### Table of minimum optical phonon frequency, elastic constant C12 and elastic constant C44 for crystals of space group P3m1

The table holds calculated minimum optical phonon frequency, elastic constant C12 and elastic constant C44 for 20 crystals of space group P3m1. The method was SevenNet-l3i5, and the program was SevenNet.

\begin{tabular}{lrrr}
\hline
crystal & min. optical phonon at Γ (cm⁻¹) & C12 (GPa) & C44 (GPa) \\
\hline
TiMoN & 167.45 & 184.58 & 74.58 \\
Ni2Pt2SiGe & 73.51 & 177.43 & 35.64 \\
Co2Ni2GeSn & 72.21 & 169.73 & 22.02 \\
Si7SnC8 & 70.42 & 151.04 & 99.34 \\
Al3Ni2Cu3Pd4 & 28.46 & 146.65 & 4.63 \\
ZrHfSiN3 & 112.31 & 130.38 & 109.79 \\
Zn4SiGeO8 & -31.49 & 121.92 & 36.70 \\
In3Ni2Cu3Pd4 & 21.09 & 119.01 & 7.22 \\
Zn5CuO6 & 39.63 & 117.93 & 24.50 \\
YAlO3 & 130.60 & 114.16 & 39.57 \\
Al3CoCu & 147.47 & 97.95 & 47.10 \\
Ni2AgSn2 & 77.52 & 91.00 & 27.01 \\
CaZn3O4 & 28.81 & 87.16 & 12.28 \\
Mg4TiSiO8 & 115.58 & 69.76 & 48.44 \\
Al5GaAs5P & 39.70 & 58.69 & 21.97 \\
Mg3Cd3SeS5 & 28.22 & 43.49 & 14.34 \\
YAgSe2 & 32.43 & 39.93 & 14.52 \\
SiGe3Sn2 & 23.17 & 39.83 & 15.99 \\
Zn5HgTe6 & 19.47 & 29.84 & 15.14 \\
MgZnCdTe3 & 27.81 & 26.77 & 12.04 \\
\hline
\end{tabular}

The minimum optical phonon frequency and the elastic constant C44 mostly rise together. A crystal with a higher minimum optical phonon frequency usually has a higher elastic constant C44. The trend fails for YAgSe2 and Zn4SiGeO8. Their minimum optical phonon frequency values are 32.43 cm⁻¹ and -31.49 cm⁻¹. Their elastic constant C44 values are 14.52 GPa and 36.70 GPa. The elastic constant C44 of YAgSe2 is lower, although its minimum optical phonon frequency is higher.

Negative entries in the phonon table are not negative frequencies. They stand for imaginary frequencies. An imaginary frequency shows that the structure is not stable in this form.